**Computed band gap, volume per atom and minimum optical phonon frequency of crystals of space group R3c**

Below are 15 crystals of space group R3c with their band gap, volume per atom and minimum optical phonon frequency. The values were calculated with PBEsol, using the unnamed plane-wave code. The mean atomic mass is not an output of the calculations but is fixed by the formula.

| crystal | band gap (eV) | volume per atom (Å³) | min. optical phonon at Γ (cm⁻¹) | mean atomic mass (u) |
|---|---|---|---|---|
| TiAlO3 | 0.0 | 9.46 | 204.85 | 24.6 |
| ZnGeO3 | 1.7 | 9.55 | 123.08 | 37.2 |
| MgTiO3 | 3.5 | 10.16 | 239.38 | 24.0 |
| CrBiO3 | 1.2 | 11.56 | 83.34 | 61.8 |
| CrSbO3 | 1.4 | 11.74 | 84.00 | 44.4 |
| NaBiO3 | 0.6 | 13.30 | 146.94 | 56.0 |
| YInO3 | 2.7 | 13.49 | 136.65 | 50.3 |
| Ag3AsO4 | 0.3 | 14.19 | 36.16 | 57.8 |
| TaAgS3 | 0.5 | 19.58 | 51.66 | 77.0 |
| NbAgS3 | 0.2 | 19.63 | 41.89 | 59.4 |
| GaInS3 | 0.4 | 19.85 | 64.25 | 56.1 |
| AlBiS3 | 1.3 | 20.94 | 62.90 | 66.4 |
| GaBiS3 | 0.9 | 21.85 | 51.83 | 75.0 |
| InBiS3 | 1.3 | 24.46 | 51.06 | 84.0 |
| SrHgBr3 | 0.0 | 34.31 | -103.28 | 105.6 |

MgTiO3 has the highest minimum optical phonon frequency in the table (239.38 cm⁻¹). The lowest minimum optical phonon frequency belongs to SrHgBr3 (-103.28 cm⁻¹). Crystals with a higher minimum optical phonon frequency mostly have a lower mean atomic mass, though not without exceptions.

Compare GaBiS3 with Ag3AsO4: minimum optical phonon frequency 51.83 cm⁻¹ against 36.16 cm⁻¹, mean atomic mass 75.0 u against 57.8 u. The minimum optical phonon frequency of GaBiS3 is higher, and still its mean atomic mass is higher. Likewise, the minimum optical phonon frequency of NaBiO3 is higher than that of ZnGeO3 (146.94 cm⁻¹ and 123.08 cm⁻¹), yet its mean atomic mass is higher, with 56.0 u for NaBiO3 and 37.2 u for ZnGeO3.

In the phonon table, negative frequencies stand for imaginary ones. Where one appears, the structure is not stable in this form.